## Elastic constant C12, elastic constant C33 and minimum optical phonon frequency, calculated for crystals of space group P3m1

The table lists the elastic constant C12, elastic constant C33 and minimum optical phonon frequency of 15 crystals of space group P3m1, calculated with PET-OMat-S in UPET.

| crystal | C12 (GPa) | C33 (GPa) | min. optical phonon at Γ (cm⁻¹) |
|---|---|---|---|
| AlWCN | 179.1 | 424 | 114.63 |
| Ni2PtIrSi2 | 169.0 | 162 | 97.71 |
| Fe3Ni2Rh | 141.4 | 345 | 130.19 |
| Zr2Ta3CrN6 | 129.9 | 501 | 63.85 |
| TiCo6Si3Pb3 | 119.6 | 318 | -113.30 |
| FeCo8Ni | 104.0 | 272 | 45.52 |
| MgCdS2 | 45.2 | 85 | 65.06 |
| Al2InBAs4 | 43.9 | 156 | 44.00 |
| Be2CdHgS4 | 42.4 | 157 | 27.45 |
| GaAlAs2 | 42.0 | 138 | 62.69 |
| Si5Ge5C2 | 36.9 | 211 | 45.02 |
| Si5Sn3 | 36.3 | 116 | 35.05 |
| MnCdPI | 36.0 | 86 | 30.36 |
| Ge2Sn3Pb | 25.9 | 65 | 22.25 |
| Ge2SnPb | 24.2 | 79 | 22.63 |

On the whole, the elastic constant C12 rises with the elastic constant C33. For Si5Ge5C2 and MgCdS2 the order is different: Si5Ge5C2 has the higher elastic constant C33 (211 GPa versus 85 GPa), while its elastic constant C12 (36.9 GPa) is lower than that of MgCdS2 (45.2 GPa).

TiCo6Si3Pb3 and Ni2PtIrSi2 also run against the tendency. The elastic constant C33 of TiCo6Si3Pb3 is higher (318 GPa versus 162 GPa), but its elastic constant C12 is lower than that of Ni2PtIrSi2 (119.6 GPa versus 169.0 GPa). Splitting the table, the 3 crystals that contain tin give a mean elastic constant C33 of 87 GPa, and the rest give 238 GPa.

Negative entries in the phonon table denote imaginary frequencies, which indicate that the structure is not stable in this form.